Results for crystals with the diamond structure: volume per atom and density

All values in the table come from PBE+SOC calculations in VASP, and they cover the volume per atom and density of 9 crystals with the diamond structure.

```
crystal	volume per atom (Å³)	density (g/cm³)
C	5.70	3.50
Si	20.47	2.28
Ge	23.91	5.04
As	28.56	4.36
Au	28.74	11.38
Sn	36.99	5.33
Sb	42.81	4.72
Hg	44.16	7.54
Bi	50.12	6.92
```

Au has the highest density in the table, at 11.38 g/cm³, and Si the lowest, at 2.28 g/cm³. Where the volume per atom is larger, the density tends to be higher too. Sb doesn't follow this. Its volume per atom is larger than that of Au (42.81 Å³ against 28.74 Å³), yet its density, 4.72 g/cm³, is lower than the 11.38 g/cm³ of Au. To get the density, I divide the mean atomic mass (in u) by the volume per atom (in Å³) and multiply by 1.6605, which gives g/cm³. With 28.56 Å³ for As and 28.74 Å³ for Au, the volume per atom is close, but the density comes out at 4.36 g/cm³ and 11.38 g/cm³ respectively.